The following table lists 14 crystals of space group P2 together with their net spin moment per atom, volume per atom and band gap, values that were obtained from PBE calculations carried out in VASP 6.6.1.

| crystal | net moment per atom (μB) | volume per atom (Å³) | band gap (eV) |
|---|---|---|---|
| Co2ReWO8 | 0.417 | 10.901 | 0.000 |
| Co2WMoO8 | 0.500 | 10.972 | 0.000 |
| Fe2WMoO8 | 0.667 | 11.134 | 0.000 |
| FeCoW2O8 | 0.583 | 11.171 | 0.000 |
| HfTa2NiO8 | 0.167 | 11.742 | 1.285 |
| HfTiV2O8 | 0.167 | 11.973 | 0.000 |
| HfTi2VO8 | 0.083 | 12.185 | 0.000 |
| CdCuW2O8 | 0.083 | 12.344 | 0.000 |
| ZrHfTiNbO8 | 0.059 | 13.501 | 0.000 |
| ZrHf2MoO8 | 0.167 | 13.966 | 0.000 |
| HfTi2VS8 | 0.083 | 21.397 | 0.000 |
| CrMoSb4 | 0.000 | 23.654 | 0.000 |
| HfTi2VSe8 | 0.086 | 24.628 | 0.000 |
| TaVTe4Se4 | 0.044 | 26.106 | 0.000 |

Within this set, TaVTe4Se4 has the largest volume per atom, at 26.106 Å³, whereas Co2ReWO8 has the smallest volume per atom, at 10.901 Å³. On the whole, crystals with a larger volume per atom tend to have a smaller net spin moment per atom, although the tendency is not without exceptions. The comparison between HfTi2VSe8 and ZrHfTiNbO8 does not fit this picture. The volume per atom of HfTi2VSe8 is 24.628 Å³, larger than the 13.501 Å³ of ZrHfTiNbO8, but the net spin moment per atom of HfTi2VSe8 is larger, at 0.086 μB compared with 0.059 μB. The 10 crystals that contain oxygen have a mean volume per atom of 11.989 Å³, while the remaining ones have a mean of 23.946 Å³. It is well established that PBE tends to give band gaps smaller than those found by measurement. Measured volumes are, as a rule, slightly smaller than those from PBE, and measured densities accordingly slightly higher.